For this table we took 6 crystals of three elements and ran r2SCAN calculations in the unnamed plane-wave code to get their formation energy and volume per atom. The mean atomic mass in the table was not a calculated result. It followed directly from the formula.

```
crystal            formation energy (eV/atom)  mean atomic mass (u)  volume per atom (Å³)
BeCN2 (I-42d)                           -0.49                    12                   6.1
Zr3GeO8 (Pmmm)                          -2.97                    40                  10.5
W3MoO12 (P4)                            -2.24                    52                  13.5
Ti2AlMo (Heusler)                       -0.36                    55                  15.9
SrLa2O4 (Cmcm)                          -3.41                    61                  17.4
Hf2TiN (Cmmm)                           -0.90                   105                  16.4
```

For volume per atom, the range ran from 6.1 Å³ for BeCN2 up to 17.4 Å³ for SrLa2O4. As a tendency rather than a strict rule, the crystals with the larger volumes per atom also had the higher mean atomic masses. An exception we marked was SrLa2O4. Its volume per atom of 17.4 Å³ was larger than the 16.4 Å³ of Hf2TiN, but its mean atomic mass of 61 u came out lower than the 105 u of Hf2TiN.